The electron affinity, band gap and ionisation energy below were calculated for 8 films that contain oxygen with PBEsol, using GPAW 26.7.0. The structures were relaxed beforehand with LDA, a different method.

| crystal | crystal structure | film | electron affinity (eV) | band gap (eV) | ionisation energy (eV) |
|---|---|---|---|---|---|
| GeO2(101) | rutile | 9.6 Å | 6.3 | 1.1 | 7.36 |
| ZnCdO2(11-20) | R3m | 10.0 Å | 5.0 | 0.7 | 5.66 |
| TiO2(001) | P4_2/mnm | 5.8 Å | 4.0 | 2.8 | 6.79 |
| Ta2O5(010) | Cmmm | 6.4 Å | 4.0 | 1.7 | 5.64 |
| LiGaO2(11-20) | R-3m | 5.8 Å | 3.3 | 2.6 | 5.94 |
| Li2HfO3(100) | C2/m | 18.7 Å | 2.0 | 4.0 | 6.02 |
| HfO2(001) | rutile | 8.0 Å | 1.9 | 3.2 | 5.16 |
| SrO(110) | rock salt | 7.2 Å | 1.2 | 2.0 | 3.20 |

On the whole, the ionisation energy is higher where the electron affinity is larger. One exception is Ta2O5(010) compared with Li2HfO3(100): a larger electron affinity (4.0 eV against 2.0 eV), but a lower ionisation energy (5.64 eV against 6.02 eV). Of all entries, GeO2(101) has the largest electron affinity (6.3 eV) and SrO(110) the smallest electron affinity (1.2 eV).